The table lists the band gaps of 10 crystals that contain aluminium, calculated with HSE06@PBE in GPAW. The structures used here are those relaxed with PBEsol. Unlike the other columns, the mean atomic mass is fixed by the chemical formula.

| crystal | structure | band gap (eV) | mean atomic mass (u) |
|---|---|---|---|
| AlInAs2 | R3m | 1.2 | 73 |
| Al3SbAs2 | P3m1 | 1.3 | 59 |
| AlGa2InAsP3 | Pm | 1.7 | 56 |
| Al2PbS4 | Cccm | 3.5 | 56 |
| Al4SbAs2P | P-42m | 1.2 | 51 |
| AlInS3 | C2/m | 2.1 | 48 |
| SrHfAl2O6 | Imm2 | 5.9 | 42 |
| LaYAl2O6 | R-3 | 6.9 | 38 |
| Al3GaF12 | Im-3m | 8.6 | 24 |
| Al3BN4 | P-43m | 4.7 | 18 |

The mean atomic mass tends to fall as the band gap rises. An exception: LaYAl2O6, with a larger band gap than Al3BN4 (6.9 eV against 4.7 eV), has a mean atomic mass of 38 u, which is higher than the 18 u of Al3BN4.